# Substitution energy and distance to the site's neighbours for a set of point defects in crystals that contain arsenic

This table summarizes calculated values of substitution energy and distance to the site's neighbours for 13 point defects in crystals that contain arsenic. Each value comes from r2SCAN, as implemented in VASP 6.6.1.

| crystal | crystal structure | defect | substitution energy (eV) | mean distance to neighbours (Å) |
|---|---|---|---|---|
| B12AsP | R3m | Si-doped, cell of 56 atoms | 4.1 | 2.0078 |
| Al5GaAs6 | Pmm2 | C-doped, cell of 24 atoms | 2.5 | 2.0109 |
| Al5As4P | R3m | Cd-doped, cell of 30 atoms | 1.8 | 2.6048 |
| AlGa5As4P2 | Pmm2 | Ge-doped, cell of 24 atoms | 1.8 | 2.4575 |
| GaAlAs2 | P3m1 | Zn-doped, cell of 36 atoms | 1.3 | 2.4483 |
| Al5As2P3 | R3m | Sb-doped, cell of 30 atoms | 1.2 | 2.5881 |
| Li2Mg2BiAs | P-4m2 | Cd-doped, cell of 24 atoms | 0.8 | 3.0615 |
| NiAs2 | Pnnm | Co-doped, cell of 24 atoms | 0.0 | 2.3389 |
| MgGeAs2 | I-42d | Si-doped, cell of 32 atoms | -0.2 | 2.3638 |
| NbSiAs | P4/nmm | Zr-doped, cell of 24 atoms | -0.5 | 2.7429 |
| Rh2As | antifluorite | P-doped, cell of 24 atoms | -0.8 | 2.4047 |
| Cu3AsS4 | P-43m | Ge-doped, cell of 32 atoms | -1.2 | 2.2658 |
| LiAsF6 | R-3 | Sb-doped, cell of 32 atoms | -1.4 | 1.8901 |

At one end of the range stands Si-doped B12AsP, with a substitution energy of 4.1 eV, and at the other Sb-doped LiAsF6, with -1.4 eV. Within this table, the distance to the site's neighbours and the substitution energy show no clear relation to each other. Averaged over the 4 crystals that contain phosphorus, the substitution energy is 2.2 eV, while the remaining crystals average 0.1 eV.

All defects are taken to be neutral, with energies given for exchange of atoms with the pure elements.